### Calculated formation energy, minimum optical phonon frequency and maximum zone-centre phonon frequency without LO shift for crystals of three elements

I ran r2SCAN calculations in the unnamed plane-wave code for 16 crystals of three elements, and the table gives their formation energy, minimum optical phonon frequency and maximum zone-centre phonon frequency without LO shift.

| crystal | formation energy (eV/atom) | min. optical phonon at Γ (cm⁻¹) | max. phonon at Γ, no LO shift (cm⁻¹) |
|---|---|---|---|
| HfTi3O8 (P-42m) | −3.346 | −169.37 | 794.9 |
| BeSO4 (F-43m) | −1.904 | −144.31 | 1206.6 |
| HfVSi2 (Pmmm) | −0.306 | −84.86 | 394.8 |
| In7Au4Sb (P-43m) | −0.268 | 48.46 | 145.8 |
| Zn6WO8 (Fm-3m) | −1.452 | 51.68 | 592.3 |
| Ga3AlAs4 (P3m1) | −0.490 | 52.07 | 371.7 |
| TiSnO3 (P2_1/m) | −2.501 | 55.36 | 797.0 |
| LaH2F (P6/mmm) | −1.805 | 60.95 | 1130.1 |
| SnSiO4 (P2) | −2.233 | 64.71 | 1078.0 |
| Zn4SeS3 (Pmm2) | −0.954 | 69.97 | 328.8 |
| LuBiO4 (C2/c) | −2.180 | 83.86 | 642.3 |
| Hf2GeSn (R3m) | 0.039 | 95.83 | 215.6 |
| Al6WMo (P4/mmm) | −0.206 | 114.00 | 392.1 |
| TiAl6W (P4/mmm) | −0.322 | 137.75 | 382.7 |
| ScAlN2 (Pna2_1) | −1.739 | 163.99 | 744.6 |
| TiAlRu (I4mm) | −0.677 | 223.35 | 390.8 |

Where the maximum zone-centre phonon frequency without LO shift is higher, the formation energy is mostly lower. Against this trend, BeSO4 has a formation energy of −1.904 eV/atom, which is higher than the −3.346 eV/atom of HfTi3O8, although its maximum zone-centre phonon frequency without LO shift of 1206.6 cm⁻¹ is higher than the 794.9 cm⁻¹ of HfTi3O8. The 6 crystals that contain oxygen have a mean formation energy of −2.269 eV/atom, the others a mean of −0.673 eV/atom.

The phonon frequencies follow the usual convention: an imaginary frequency is written as a negative value, and any such value shows that this form of the structure is not stable.